Crystals that contain sodium: band gap and maximum atomic spin moment from calculation

For 7 crystals that contain sodium, the band gap and maximum atomic spin moment were calculated with vdW-DF-cx in SIESTA, and the table gathers the results. Before these calculations, the crystal structures were relaxed with PBEsol. One column stands apart: the mean atomic mass follows from the composition, not from the calculations.

| crystal | structure | band gap (eV) | mean atomic mass (u) | max. spin moment of an atom (μB) |
|---|---|---|---|---|
| NaNiO2 | C2/m | 0.0 | 28.42 | 0.716 |
| NaNiAgF4 | I4mm | 0.4 | 37.94 | 1.675 |
| KNaNiF4 | I4mm | 0.4 | 28.11 | 1.678 |
| CsNaNiF4 | I4mm | 0.5 | 41.51 | 1.681 |
| RbNaNiF4 | I4mm | 0.5 | 34.73 | 1.677 |
| NaTlNiF4 | I4mm | 0.6 | 51.72 | 1.672 |
| NaLa2FeO6 | R-3 | 0.8 | 45.26 | 2.283 |

Where the mean atomic mass is higher, the band gap is usually larger too. The rule does not hold for every pair. NaNiO2 has a higher mean atomic mass than KNaNiF4 (28.42 u against 28.11 u), yet a smaller band gap (0.0 eV against 0.4 eV). NaNiO2 and KNaNiF4 have nearly the same mean atomic mass, 28.42 u and 28.11 u, yet their band gaps differ clearly: 0.0 eV against 0.4 eV.